Results for crystals of space group P4/mmm that contain oxygen: band gaps

The table lists the band gaps of 10 crystals of space group P4/mmm that contain oxygen, calculated with WC in ABINIT 10.8.3. The crystal structures were relaxed beforehand with r2SCAN. Of the listed quantities, the mean atomic mass is the one that does not depend on the calculations, since the formula determines it.

| crystal | band gap (eV) | mean atomic mass (u) |
|---|---|---|
| WGeO4 | 0.0 | 53 |
| Sr2HfTiO6 | 1.8 | 50 |
| CrMoO6 | 0.0 | 30 |
| HfTiO4 | 1.4 | 48 |
| BaSrNb2O6 | 0.0 | 51 |
| CrReO6 | 0.0 | 42 |
| BaSrTi2O6 | 1.8 | 42 |
| Sr2TiSnO6 | 1.9 | 44 |
| HfSnO4 | 0.8 | 60 |
| BaSrZr2O6 | 3.2 | 50 |

Comparing the band gap with the mean atomic mass, no clear pattern appears in these data. A mean band gap of 1.7 eV is found for the 5 crystals that contain strontium, against 0.4 eV for the remaining ones.